For 6 crystals of space group Fmm2 that contain palladium, the table gives formation energy, lattice parameter c, mean nearest-neighbour distance and lattice parameter b as calculated with PBEsol in GPAW.

| crystal | formation energy (eV/atom) | c (Å) | mean nearest-neighbour distance (Å) | b (Å) |
|---|---|---|---|---|
| NiAg10PdSn4 | -0.069 | 10.363 | 2.8058 | 11.527 |
| Al3InPd2 | -0.489 | 8.475 | 2.6316 | 8.887 |
| Al3CdPd2 | -0.458 | 8.412 | 2.6092 | 8.802 |
| Al3GaPd2 | -0.528 | 8.492 | 2.6056 | 8.527 |
| CuPd5As2P2 | -0.191 | 11.012 | 2.3743 | 8.257 |
| Cu5PdAs2P2 | 0.044 | 11.096 | 2.3145 | 7.767 |

In most cases, the crystals with the larger lattice parameter c also have the higher formation energy. Exceptions exist. For Al3GaPd2, the lattice parameter c is 8.492 Å and the formation energy -0.528 eV/atom, for Al3CdPd2 they are 8.412 Å and -0.458 eV/atom, so the lattice parameter c of Al3GaPd2 is larger while its formation energy is lower. Averaged over the 3 crystals that contain aluminium, the lattice parameter c is 8.460 Å, against 10.824 Å for the others.